This table holds band gaps of 10 crystals that contain oxygen. None of it is measured. I calculated everything with revPBE in GPAW 26.7.0. The geometries come from an earlier r2SCAN relaxation. The mean atomic mass is not computed. I derived it from the formula.

| crystal | mean atomic mass (u) | band gap (eV) |
|---|---|---|
| LaHf2TaO8 (I-4) | 67.07 | 4.0 |
| SrCaZr2O6 (P4/mmm) | 40.61 | 3.4 |
| Ba3Zr2HfO9 (Cmmm) | 61.13 | 3.3 |
| ScGa3O6 (R32) | 35.01 | 3.3 |
| KScZr2O6 (Pmm2) | 36.25 | 3.1 |
| LaNb2AlO8 (Cm) | 39.97 | 3.0 |
| MgCdSiGeO6 (R3) | 33.34 | 2.8 |
| HfSi2Ge4SnO16 (Cm) | 37.49 | 2.0 |
| BaSrTi2O6 (Fm-3m) | 41.67 | 1.9 |
| Ba2TaAsO6 (P4/mmm) | 62.65 | 0.0 |

LaHf2TaO8 has the largest band gap in the table, 4.0 eV. Ba2TaAsO6 has the smallest, 0.0 eV. In this table the mean atomic mass does not follow the band gap in any clear way. I split the table: 3 crystals contain barium, with a mean band gap of 1.7 eV. The rest have a mean of 3.1 eV.

The band gaps here are from revPBE, which usually underestimates them relative to measurement.